### Table of minimum direct gap, electron affinity and ionisation energy for films that contain germanium

The table below gives the minimum direct gap, electron affinity and ionisation energy of 17 films that contain germanium. I calculated all values with PBE in VASP. Before these calculations, I relaxed the crystal structures with PBEsol.

| crystal | crystal structure | film | minimum direct gap (eV) | electron affinity (eV) | ionisation energy (eV) |
|---|---|---|---|---|---|
| Si2Ge3Sn(010) | Imm2 | 18.2 Å, H-capped | 0.5 | 3.7 | 4.152 |
| GePb2C(11-20) | R3m | 4.0 Å | 0.5 | 3.9 | 4.417 |
| Ge3Sn3Te3SeS2(010) | Cm | 6.2 Å | 0.6 | 4.0 | 4.460 |
| Ge2SnTe2Se(11-20) | P3m1 | 8.4 Å | 0.7 | 4.0 | 4.549 |
| GePb4Te4Se(11-20) | R3m | 6.6 Å | 0.6 | 4.1 | 4.554 |
| Sc2GeS4(100) | I-4m2 | 7.8 Å | 1.1 | 4.0 | 4.639 |
| SiGe4Sn(100) | Imm2 | 4.1 Å, H-capped | 1.5 | 3.4 | 4.852 |
| Si3Ge(11-20) | P3m1 | 7.7 Å, H-capped | 2.1 | 3.2 | 4.853 |
| Si3Ge2C(100) | Imm2 | 3.6 Å | 1.3 | 4.2 | 4.995 |
| Si2Ge(11-20) | P3m1 | 3.9 Å, H-capped | 2.1 | 2.9 | 5.035 |
| Ge3Sn(11-20) | P3m1 | 4.2 Å, H-capped | 2.8 | 2.8 | 5.330 |
| Si2GeSn(11-20) | P3m1 | 4.0 Å, H-capped | 2.7 | 2.9 | 5.416 |
| BeGeAs2(11-20) | P3m1 | 3.8 Å | 1.6 | 4.1 | 5.550 |
| ZnGeP2(110) | I-42d | 3.8 Å | 1.4 | 4.4 | 5.660 |
| SiGeN2O(001) | P2_1 | 9.6 Å | 3.0 | 3.8 | 6.457 |
| SiGeO4(100) | Pmn2_1 | 8.3 Å | 1.2 | 5.7 | 6.852 |
| Al2SiGeO7(010) | Cm | 11.8 Å | 3.0 | 4.2 | 7.095 |

Crystals with a higher ionisation energy mostly have a larger minimum direct gap as well. The tendency does not hold for SiGeO4(100) and Si3Ge(11-20). The ionisation energy is 6.852 eV for SiGeO4(100) and 4.853 eV for Si3Ge(11-20), so it is higher for SiGeO4(100), whereas the minimum direct gap of SiGeO4(100) (1.2 eV) is smaller than that of Si3Ge(11-20) (2.1 eV). Taking the 3 crystals that contain selenium as a group, I obtain a mean minimum direct gap of 0.6 eV, against 1.8 eV for all other entries.